For 8 crystals that contain tantalum, the density and mean nearest-neighbour distance were calculated in VASP with GAM. The results are tabulated here.

```
crystal	density (g/cm³)	mean nearest-neighbour distance (Å)
Ba2TaFeO6 (P4/mmm)	7.14	2.170
KBaTa2O6 (Fm-3m)	7.74	2.211
TaAl3Ni2 (P4/mmm)	7.79	2.552
TaVSi2As2 (P4mm)	8.44	2.508
Ta2CuRu (Cmmm)	14.01	2.755
Ta4W (I4/m)	16.94	2.798
TaPt (CsCl type)	18.31	2.808
TaPt2 (I4/mmm)	19.26	2.765
```

The largest mean nearest-neighbour distance belongs to TaPt, at 2.808 Å. The smallest mean nearest-neighbour distance belongs to Ba2TaFeO6, at 2.170 Å. A higher density mostly goes with a larger mean nearest-neighbour distance in this table. Compare TaVSi2As2 and TaAl3Ni2: density 8.44 g/cm³ against 7.79 g/cm³, mean nearest-neighbour distance 2.508 Å against 2.552 Å. Despite the higher density, TaVSi2As2 has the smaller mean nearest-neighbour distance.

Whether each crystal can actually be made is not settled by these calculations. Some are known only on paper.